# Point defects in crystals that contain titanium: density of states near the Fermi level and distance to the site's neighbours

For 8 point defects in crystals that contain titanium we calculated the density of states near the Fermi level and distance to the site's neighbours with r2SCAN+D3(BJ), running the unnamed code, and the results are summarised below.

| crystal | crystal structure | defect | DOS within 0.4 eV of the Fermi level (states/eV per atom) | mean distance to neighbours (Å) |
|---|---|---|---|---|
| TiSe2 | CdI2 type | Nb-doped, cell of 27 atoms | 0.351 | 2.58 |
| Ti | P6/mmm | Zr-doped, cell of 36 atoms | 1.013 | 2.99 |
| Ti3Ta3Cu2Ru4 | P-3m1 | 16.7% Sc | 0.482 | 2.89 |
| Ti2In5 | P4/mbm | 12.5% Zr | 0.610 | 3.04 |
| TiNbB2 | Amm2 | Zr-doped, cell of 28 atoms | 0.375 | 2.46 |
| ZrTiSe4 | P2/m | 6.25% Bi | 0.331 | 2.95 |
| TiNbAl6 | C2/m | Ge-doped, cell of 24 atoms | 0.252 | 2.81 |
| Ba3TiTa2O9 | P-3m1 | S-doped, cell of 45 atoms | 0.252 | 2.33 |

The distance to the site's neighbours ranges from 2.33 Å for S-doped Ba3TiTa2O9 to 3.04 Å for Ti2In5 with 12.5% Zr. The distance to the site's neighbours generally follows the density of states near the Fermi level: where one is higher, the other is usually larger. One exception is Zr-doped TiNbB2, whose density of states near the Fermi level of 0.375 states/eV per atom is higher than the 0.331 states/eV per atom of ZrTiSe4 with 6.25% Bi, whilst its distance to the site's neighbours, 2.46 Å, is smaller than 2.95 Å.